## Computed distance to the site's neighbours, density of states near the Fermi level and change in volume per atom of point defects in crystals that contain nitrogen

This table holds 9 point defects in crystals that contain nitrogen. Its columns give the distance to the site's neighbours, density of states near the Fermi level and change in volume per atom. All values came from PBEsol calculations in Quantum ESPRESSO.

```json
[
  {"crystal": "Nb2CN", "crystal structure": "Amm2", "defect": "P-doped, cell of 24 atoms", "mean distance to neighbours (Å)": 2.41, "DOS within 0.4 eV of the Fermi level (states/eV per atom)": 0.404, "change in volume (%)": 4.241},
  {"crystal": "TaNb2CN2", "crystal structure": "Imm2", "defect": "25% Hf, +1.5% biaxial strain in the (001) plane", "mean distance to neighbours (Å)": 2.23, "DOS within 0.4 eV of the Fermi level (states/eV per atom)": 0.379, "change in volume (%)": 0.301},
  {"crystal": "Ti5C2N3", "crystal structure": "I4/mmm", "defect": "10% Hf", "mean distance to neighbours (Å)": 2.16, "DOS within 0.4 eV of the Fermi level (states/eV per atom)": 0.323, "change in volume (%)": 2.790},
  {"crystal": "HfNbCN", "crystal structure": "R3m", "defect": "Si-doped, +1.5% biaxial strain in the (0001) plane, cell of 28 atoms", "mean distance to neighbours (Å)": 2.45, "DOS within 0.4 eV of the Fermi level (states/eV per atom)": 0.329, "change in volume (%)": 2.092},
  {"crystal": "Zr2N", "crystal structure": "P4_2/mnm", "defect": "O-doped, cell of 24 atoms", "mean distance to neighbours (Å)": 2.27, "DOS within 0.4 eV of the Fermi level (states/eV per atom)": 0.501, "change in volume (%)": -0.169},
  {"crystal": "Ta2NbN3", "crystal structure": "P-6", "defect": "Bi-doped, cell of 36 atoms", "mean distance to neighbours (Å)": 2.28, "DOS within 0.4 eV of the Fermi level (states/eV per atom)": 0.147, "change in volume (%)": 1.780},
  {"crystal": "Hf2CN", "crystal structure": "R-3m", "defect": "12.5% Ti", "mean distance to neighbours (Å)": 2.24, "DOS within 0.4 eV of the Fermi level (states/eV per atom)": 0.245, "change in volume (%)": -2.000},
  {"crystal": "Zr2Hf3N5", "crystal structure": "Immm", "defect": "20% C", "mean distance to neighbours (Å)": 2.27, "DOS within 0.4 eV of the Fermi level (states/eV per atom)": 0.286, "change in volume (%)": 1.627},
  {"crystal": "WN", "crystal structure": "WC type", "defect": "Nb-doped, cell of 36 atoms", "mean distance to neighbours (Å)": 2.20, "DOS within 0.4 eV of the Fermi level (states/eV per atom)": 0.491, "change in volume (%)": 0.226}
]
```

No clear pattern connected density of states near the Fermi level with change in volume per atom among these crystals.